Consider 14 films that contain ruthenium. For each of them, density of states near the Fermi level and work function were calculated with PBEsol, using Quantum ESPRESSO 7.5, and the results are collected in the table.

```
crystal            crystal structure                     film  DOS within 0.2 eV of the Fermi level (states/eV per atom)  work function (eV)
TiRuMo2N2(100)                  Imm2                    4.2 Å                                                       0.87               3.936
RuB2(100)                       Pmmn                    5.7 Å                                                       0.36               5.177
Ta2NbRu3(110)                 P4/mmm                    8.6 Å                                                       0.62               4.633
TiAlNiRu(110)                   P4mm                    8.6 Å                                                       0.48               4.594
CoNiCuRu(100)                  I-4m2                    7.1 Å                                                       1.60               5.084
CoNiRu(010)                     Imm2                    8.8 Å                                                       1.64               5.176
PtRu2(001)                      Immm                   12.2 Å                                                       1.37               4.409
Ru2B3(10-10)                P6_3/mmc                    5.0 Å                                                       0.46               5.174
Ru2Si(001)                      Pnma                    3.7 Å                                                       0.84               4.565
Al6Rh5Ru5Si4(110)                  –  10 Å, Si at the surface                                                       0.46               5.011
Ti4Al6Rh5Ru5(110)                  –  10 Å, Ti at the surface                                                       0.65               4.835
Al3NiRu2(100)                   Cmmm                    6.2 Å                                                       0.75               4.839
NbAl2Ru3(010)                   Cmmm                    6.4 Å                                                       0.53               4.703
Al3CoRhRu(010)                  Amm2                    4.1 Å                                                       1.10               4.855
```

Reading down the column, RuB2(100) has the largest work function, 5.177 eV, and TiRuMo2N2(100) the smallest, 3.936 eV. No clear connection between work function and density of states near the Fermi level can be read from these values.

If only the 3 crystals that contain titanium are taken, the mean work function is 4.455 eV. Without them it is 4.875 eV. For RuB2(100) the work function is 5.177 eV, for CoNiRu(010) it is 5.176 eV, nearly equal. Their density of states near the Fermi level, however, is 0.36 states/eV per atom and 1.64 states/eV per atom respectively.